# Calculated mean nearest-neighbour distance and density of crystals of space group Immm

Given below are mean nearest-neighbour distance and density of 10 crystals of space group Immm, as calculated with PBEsol using VASP. Mean atomic masses are taken from the formulas, not from the calculations.

| crystal | mean nearest-neighbour distance (Å) | mean atomic mass (u) | density (g/cm³) |
|---|---|---|---|
| RuSi3O8 | 1.7941 | 26.1 | 5.081 |
| Zr2Ti3N5 | 2.1386 | 39.6 | 6.344 |
| Sc3IrC4 | 1.8757 | 46.9 | 6.809 |
| WMoSi2O8 | 1.8137 | 38.7 | 6.863 |
| Sb2S3 | 2.7101 | 67.9 | 5.133 |
| ZnCd2TeSe2 | 2.7580 | 96.0 | 7.090 |
| GePb3O8 | 2.0104 | 68.5 | 8.786 |
| Ta2WMo | 2.7461 | 160.4 | 16.206 |
| Al3CoNiRh | 2.4741 | 50.2 | 6.875 |
| Zr4MoN5 | 2.2330 | 53.1 | 7.731 |

The density ranges from 5.081 g/cm³ for RuSi3O8 to 16.206 g/cm³ for Ta2WMo. Where the density is higher, the mean atomic mass is usually higher as well. Against this trend, the mean atomic mass of WMoSi2O8 (38.7 u) is lower than that of Sb2S3 (67.9 u), even though the density of WMoSi2O8 (6.863 g/cm³) is higher than that of Sb2S3 (5.133 g/cm³). Sb2S3 has the heavier atoms but is still less dense than WMoSi2O8. Its atoms take up more room (21.979 Å³ against 9.354 Å³ per atom), and density is mean atomic mass over volume per atom. That explains the difference. The mean density is 10.267 g/cm³ for the 3 crystals that contain molybdenum and 6.588 g/cm³ for all others.